Recorded below are the band gap and effective hole mass of 6 crystals of space group P3m1. Every value was calculated with GLLB-SC using GPAW 26.7.0. Structural relaxation preceded these calculations and was done with LDA.

| crystal | band gap (eV) | hole mass (mₑ) |
|---|---|---|
| HgPbTeSe | 0.434 | 0.360 |
| ZnPbTeSe | 0.984 | 0.384 |
| GaBSbP | 1.067 | 0.248 |
| CdPbTeSe | 1.208 | 0.407 |
| MgPbTeSe | 1.844 | 0.497 |
| MgPbSe2 | 2.045 | 0.568 |

The effective hole mass and the band gap broadly go together: crystals whose effective hole mass is larger mostly have a larger band gap. The tendency fails for HgPbTeSe relative to GaBSbP: the effective hole mass is larger for HgPbTeSe (0.360 mₑ, as against 0.248 mₑ), whereas the band gap is smaller (0.434 eV, as against 1.067 eV). The largest band gap belongs to MgPbSe2 (2.045 eV) and the smallest to HgPbTeSe (0.434 eV). Substituting one element down its group changes the band gap irregularly: ZnPbTeSe 0.984 eV, CdPbTeSe 1.208 eV, HgPbTeSe 0.434 eV.